### Band gap and bulk modulus of crystals of two elements

This table reports the band gap and bulk modulus of 14 crystals of two elements, calculated with PBE0 using the unnamed code.

```
crystal               band gap (eV)  bulk modulus (GPa)
HfO2 (fluorite)                 6.2                 272
Li2S (antifluorite)             5.0                  43
SrF2 (fluorite)                 9.8                  70
InN (zinc blende)               1.1                 145
Na2O (antifluorite)             4.2                  52
Na2Te (antifluorite)            3.5                  20
LaN (rock salt)                 1.5                 136
Li2Se (antifluorite)            4.5                  36
Be2C (antifluorite)             2.6                 213
K2Te (antifluorite)             3.6                  14
Li2O (antifluorite)             7.4                  88
Li2Te (antifluorite)            3.8                  28
ZnTe (zinc blende)              2.8                  48
HgF2 (fluorite)                 3.6                 101
```

At the upper end of the range of bulk modulus lies HfO2 with 272 GPa, and at the lower end K2Te with 14 GPa. Comparing the bulk modulus with the band gap across the table reveals no systematic trend. Splitting the table into the 4 crystals that contain tellurium and the rest gives mean values of bulk modulus of 28 GPa and 116 GPa, respectively.